### Calculated maximum zone-centre phonon frequency without LO shift and volume per atom across crystals of space group P3m1

For 18 crystals of space group P3m1, we calculated maximum zone-centre phonon frequency without LO shift and volume per atom with PET-OMat-S as implemented in UPET, and the results are collected below. The mean atomic mass in the table is not a calculated result: it follows directly from the chemical formula.

```
crystal    max. phonon at Γ, no LO shift (cm⁻¹)  mean atomic mass (u)  volume per atom (Å³)
In2Ag2Bi                                 122.10                 130.9                25.556
HgCdTe2                                  130.36                 142.1                36.688
CuSbTe2                                  179.14                 110.1                32.282
CuAgCl2                                  244.88                  60.6                22.962
Fe2CuPd                                  261.52                  70.4                12.904
Ga3BiSbP                                 314.37                  95.1                28.051
Zn3CdS4                                  329.35                  54.6                21.610
HfSi2Ge3                                 360.00                  75.4                24.057
SrGeP2                                   398.83                  55.5                29.013
GaIn2Sb2N                                469.55                  92.8                26.928
ZnBeSe2                                  495.71                  58.1                20.445
ZnCdO2                                   510.97                  52.4                14.623
BeHgS2                                   579.99                  68.4                20.020
Zr3Ta3C4                                 619.70                  86.5                14.618
Si5SnC6                                  919.89                  27.6                11.412
Al4InBN6                                1123.97                  26.5                10.726
Ga2InB3N6                               1210.33                  30.9                 9.388
GaCdGeH                                 1296.81                  63.9                18.790
```

Looking at the maximum zone-centre phonon frequency without LO shift, GaCdGeH sits at the top with 1296.81 cm⁻¹, while In2Ag2Bi is at the bottom with 122.10 cm⁻¹. The maximum zone-centre phonon frequency without LO shift and the volume per atom tend to move in opposite directions: where the maximum zone-centre phonon frequency without LO shift is higher, the volume per atom is mostly smaller. The tendency does not hold for SrGeP2 and CuAgCl2. The maximum zone-centre phonon frequency without LO shift is 398.83 cm⁻¹ for SrGeP2 and 244.88 cm⁻¹ for CuAgCl2, while the volume per atom is 29.013 Å³ and 22.962 Å³ respectively, so the volume per atom of SrGeP2 is larger. Taking the 3 crystals that contain nitrogen on their own gives a mean maximum zone-centre phonon frequency without LO shift of 934.62 cm⁻¹, against 450.91 cm⁻¹ for the others.